## Calculated density, volume per atom and minimum direct gap of crystals that contain nitrogen

This table lists the density, volume per atom and minimum direct gap of 8 crystals that contain nitrogen, which I calculated with PBE+D3 in SIESTA. Unlike the other columns, the mean atomic mass needs no calculation beyond the formula.

```
crystal,structure,density (g/cm³),volume per atom (Å³),minimum direct gap (eV),mean atomic mass (u)
Ca3SbN,Pm-3m,3.80,22.4,0.37,51
GaN,wurtzite,5.94,11.7,1.83,42
Ga3AlN4,Pm,5.31,11.4,2.34,37
MgGeN2,Pna2_1,4.26,12.2,2.55,31
ZnSiN2,R3m,4.74,10.6,0.74,30
LiH2N,P-42_1m,1.37,7.0,3.95,6
LiH2N,I-4,1.24,7.7,3.55,6
LiH2N,Fddd,1.26,7.6,3.39,6
```

I see a tendency for crystals with a higher density to have a higher mean atomic mass too, with some exceptions. Ga3AlN4 has a higher density than Ca3SbN (5.31 g/cm³ against 3.80 g/cm³), yet its mean atomic mass is lower (37 u against 51 u).

Ca3SbN has heavier atoms than Ga3AlN4 and is still the less dense of the two. This follows from the volumes per atom, 22.4 Å³ for Ca3SbN and 11.4 Å³ for Ga3AlN4: density is mean atomic mass over volume per atom, and the volume difference outweighs the mass difference. I find the highest density for GaN (5.94 g/cm³) and the lowest density for LiH2N (I-4) (1.24 g/cm³). Of the crystals in the table, 3 contain hydrogen. Their mean density is 1.29 g/cm³, while the others average 4.81 g/cm³.